# Computed values of band gap and electron affinity for films that contain oxygen

The band gap and electron affinity of 7 films that contain oxygen were obtained from revPBE calculations run in VASP, and the results are tabulated here. The crystal structures had been relaxed with PBEsol before these calculations.

```
crystal,crystal structure,film,band gap (eV),electron affinity (eV)
HfSiO4(010),Cmmm,13.0 Å,1.583,5.48
TiO2(010),Pbcn,11.0 Å,2.702,4.26
GaInO3(0001),R-3,18.8 Å,1.812,4.19
HfSnO4(010),P2_1/m,6.9 Å,2.873,3.76
CaLi2SiO4(100),I-42m,12.6 Å,4.085,2.65
YAlO3(100),Pnma,5.3 Å,3.312,2.29
LaTaO4(001),P2_1/c,7.6 Å,4.106,1.43
```

The calculated electron affinity was largest for HfSiO4(010) (5.48 eV) and smallest for LaTaO4(001) (1.43 eV). Where the electron affinity was larger, the band gap was usually smaller. One counterexample was TiO2(010), whose electron affinity of 4.26 eV was larger than that of GaInO3(0001), at 4.19 eV. Its band gap, 2.702 eV, was nevertheless larger than the 1.812 eV found for GaInO3(0001).